Comparing formation energy and lattice parameter a across crystals of space group Ibam that contain carbon

We use VASP 6.6.1 with PBE to calculate the formation energy and lattice parameter a of 12 crystals of space group Ibam that contain carbon. The table shows the results. The mean atomic mass does not come from the calculations. It follows directly from the chemical formula.

```
crystal  formation energy (eV/atom)  mean atomic mass (u)  a (Å)
Er2CoC4                      -0.296                  63.1  7.426
Y2CoC4                       -0.291                  40.7  7.442
Er2FeC4                      -0.316                  62.6  7.444
Ho2FeC4                      -0.309                  62.0  7.452
Dy2FeC4                      -0.301                  61.3  7.461
Y2FeC4                       -0.309                  40.2  7.463
Sm2NiC4                      -0.200                  58.2  7.472
Tb2FeC4                      -0.288                  60.2  7.473
Pr2NiC4                      -0.135                  55.5  7.512
Pr2CoC4                      -0.145                  55.5  7.515
Tm2MnC4                      -0.288                  63.0  7.530
Er2MnC4                      -0.282                  62.5  7.535
```

The largest lattice parameter a we find is that of Er2MnC4, 7.535 Å, and the smallest lattice parameter a is that of Er2CoC4, 7.426 Å. Crystals with a larger lattice parameter a tend to have a higher formation energy as well. Y2FeC4 does not follow this trend. Its lattice parameter a is larger than that of Y2CoC4 (7.463 Å against 7.442 Å), but its formation energy is lower (-0.309 eV/atom against -0.291 eV/atom). Sm2NiC4 and Tb2FeC4 have nearly the same lattice parameter a (7.472 Å and 7.473 Å), but their formation energies differ clearly (-0.200 eV/atom and -0.288 eV/atom).